# Density and volume per atom of crystals that contain iridium

We calculate the density and volume per atom of 10 crystals that contain iridium. We use PBEsol and run the calculations in Quantum ESPRESSO 7.5. The table below shows the results. No calculation gives the mean atomic mass. We take it from the formula.

| crystal | structure | mean atomic mass (u) | density (g/cm³) | volume per atom (Å³) |
|---|---|---|---|---|
| AlIrO4 | I4_1md | 47 | 8.0 | 9.751 |
| Li2IrOsO6 | R3 | 49 | 8.5 | 9.646 |
| TiIrW2O8 | Cmm2 | 61 | 9.4 | 10.875 |
| RhIrO4 | Pmn2_1 | 60 | 9.5 | 10.442 |
| TiIrAs | half-Heusler | 105 | 10.3 | 16.923 |
| IrTe2 | C2/m | 149 | 10.4 | 23.787 |
| AlGa3Ir4 | Im-3m | 126 | 15.3 | 13.645 |
| CoIr | R-3m | 126 | 16.7 | 12.466 |
| AgIr3 | Cu3Au type | 171 | 19.5 | 14.601 |
| Ir7W | Fm-3m | 191 | 22.4 | 14.174 |

The table shows a trend. The mean atomic mass is usually higher in crystals whose density is higher. An exception is CoIr against IrTe2. Its density is higher (16.7 g/cm³ against 10.4 g/cm³), yet its mean atomic mass is lower (126 u against 149 u).

Why is IrTe2 less dense than CoIr when its atoms are heavier? The volume per atom of IrTe2 is 23.787 Å³, while that of CoIr is 12.466 Å³. Since density is mass divided by volume per atom, this larger volume outweighs the larger mass. The mean density is 8.8 g/cm³ for the 4 crystals that contain oxygen and 15.8 g/cm³ for all others.